### Calculated maximum gap near the Fermi level, distance to the site's neighbours and change in volume per atom of beryllium-doped crystals

Calculations with r2SCAN in the unnamed plane-wave code were carried out for 7 beryllium-doped crystals. The table gives the resulting maximum gap near the Fermi level, distance to the site's neighbours and change in volume per atom.

<table>
<tr><th>crystal</th><th>crystal structure</th><th>defect</th><th>max. gap near the Fermi level (eV)</th><th>mean distance to neighbours (Å)</th><th>change in volume (%)</th></tr>
<tr><td>InB2N3</td><td>Cmc2_1</td><td>Be-doped, cell of 48 atoms</td><td>1.488</td><td>1.7636</td><td>0.9</td></tr>
<tr><td>SnS</td><td>Pnma</td><td>Be-doped, cell of 32 atoms</td><td>1.234</td><td>2.0377</td><td>−0.4</td></tr>
<tr><td>Si</td><td>Cmcm</td><td>Be-doped, cell of 36 atoms</td><td>0.297</td><td>2.2349</td><td>−1.4</td></tr>
<tr><td>Ge</td><td>diamond</td><td>Be-doped, cell of 32 atoms</td><td>0.369</td><td>2.2598</td><td>−1.5</td></tr>
<tr><td>ZnS</td><td>P6_3mc</td><td>Be-doped, cell of 32 atoms</td><td>2.880</td><td>2.1710</td><td>−1.8</td></tr>
<tr><td>GaP</td><td>zinc blende</td><td>Be-doped, cell of 32 atoms</td><td>1.826</td><td>2.2015</td><td>−1.8</td></tr>
<tr><td>Ga3In2Sb5</td><td>C2</td><td>Be-doped, cell of 30 atoms</td><td>0.457</td><td>2.4795</td><td>−1.9</td></tr>
</table>

Of the crystals in the table, Be-doped InB2N3 has the largest change in volume per atom (0.9 %) and Be-doped Ga3In2Sb5 the smallest (−1.9 %). On the whole, the distance to the site's neighbours is smaller where the change in volume per atom is larger, though the tendency is not strict. The tendency does not hold for Be-doped Si and Be-doped ZnS. Although the change in volume per atom of Be-doped Si is larger (−1.4 %, compared with −1.8 %), its distance to the site's neighbours of 2.2349 Å is larger than the 2.1710 Å of Be-doped ZnS.